**A table of elastic constant C44, Young's modulus and band gap for crystals that contain tin**

We used VASP 6.6.1 with PBE+D3(BJ) to calculate the elastic constant C44, Young's modulus and band gap of 9 crystals that contain tin. The table shows what came out. Unlike the other columns, the mean atomic mass is taken from the formula and not from the calculations.

```
crystal     structure  mean atomic mass (u)  C44 (GPa)  Young's modulus (GPa)  band gap (eV)
MgSnO2           I4mm                 43.75       13.1                     59           1.88
SnO2           P6_3mc                 50.24       19.8                    110           1.63
Pt2SnS6         P-31m                 77.91        8.3                     59           0.92
HfSnS4          P-3m1                 70.91       10.8                     63           0.91
PtSn2S6         P-3m1                 69.43       14.4                     67           0.63
ZnSnS3           P3m1                 56.05        7.1                     44           0.33
GeSnSe3S         P3m1                 76.72       10.2                     52           0.00
NbSnSe2S2        P3m1                 72.28       11.3                     62           0.00
La3Sn      Cu3Au type                133.86       34.6                     68           0.00
```

When we compare the Young's modulus with the elastic constant C44, we see that a higher Young's modulus usually comes with a higher elastic constant C44. HfSnS4 and MgSnO2 depart from this pattern. The Young's modulus is higher for HfSnS4 (63 GPa) than for MgSnO2 (59 GPa), yet the elastic constant C44 of HfSnS4, at 10.8 GPa, is lower than the 13.1 GPa found for MgSnO2. On average, the Young's modulus is 58 GPa for the 6 crystals that contain sulfur and 79 GPa for the rest.